The table lists the effective electron mass and Debye temperature of 9 crystals that contain copper, all calculated with PBEsol in Quantum ESPRESSO.

| crystal | structure | electron mass (mₑ) | elastic Debye temperature (K) |
|---|---|---|---|
| ScAlCu2O4 | P-3m1 | 0.6 | 513 |
| ScGa2Cu3O6 | C2/m | 0.6 | 455 |
| ScGaCu2O4 | R-3m | 0.5 | 454 |
| InCu3Rh2O6 | C2/m | 0.7 | 353 |
| CsRbCu2O4 | Amm2 | 1.5 | 220 |
| Cu4BrCl3 | P-43m | 0.2 | 192 |
| Cu4I3Cl | P-43m | 0.2 | 189 |
| CuBr | zinc blende | 0.1 | 179 |
| CuAg3I4 | P-43m | 0.1 | 126 |

If we take the 5 crystals that contain oxygen, their effective electron mass averages 0.8 mₑ. The rest average 0.2 mₑ. Crystals with a larger effective electron mass mostly have a higher Debye temperature as well. Compare CsRbCu2O4 and ScAlCu2O4. The effective electron mass of CsRbCu2O4 is larger, 1.5 mₑ against 0.6 mₑ, but its Debye temperature is lower: 220 K against 513 K.

We cannot tell from such calculations whether every crystal here can be made. A few of them exist only on paper.